# Minimum direct gap, formation energy and volume per atom of crystals of three elements

Using the unnamed code with HSE06, I obtained minimum direct gap, formation energy and volume per atom for 12 crystals of three elements. These are listed in the table.

\begin{tabular}{lrrr}
\hline
crystal & minimum direct gap (eV) & formation energy (eV/atom) & volume per atom (Å³) \\
\hline
Zn2HgTe3 (I2\_12\_12\_1) & 0.62 & -0.352 & 27.8 \\
MgHg3Te4 (P-43m) & 0.71 & -0.464 & 34.9 \\
AuSbTe (C2/c) & 0.86 & -0.141 & 28.3 \\
Zn2HgS3 (I2\_12\_12\_1) & 1.64 & -0.546 & 19.6 \\
Ti2N2O (I4/mmm) & 2.14 & -2.111 & 13.9 \\
CdGeN2 (Pna2\_1) & 2.30 & 0.000 & 13.1 \\
Zn2SeS (P-4m2) & 2.68 & -0.915 & 21.5 \\
ZnMoO4 (P2/c) & 3.77 & -1.794 & 11.0 \\
InBiO3 (R3c) & 4.53 & -1.332 & 14.6 \\
LiScO2 (R-3m) & 5.42 & -2.989 & 12.4 \\
MgTa2O6 (C2/m) & 6.19 & -2.895 & 12.4 \\
NaBF4 (Cmcm) & 10.48 & -3.103 & 12.3 \\
\hline
\end{tabular}

I find the largest minimum direct gap for NaBF4 (10.48 eV) and the smallest for Zn2HgTe3 (0.62 eV). As a rule, the minimum direct gap is smaller where the volume per atom is larger, though not in every case. An exception is MgTa2O6: its volume per atom (12.4 Å³) is larger than that of ZnMoO4 (11.0 Å³), yet its minimum direct gap (6.19 eV) is larger than that of ZnMoO4 (3.77 eV). For the 3 crystals that contain tellurium, the minimum direct gap averages 0.73 eV. For all other crystals in the table it averages 4.35 eV.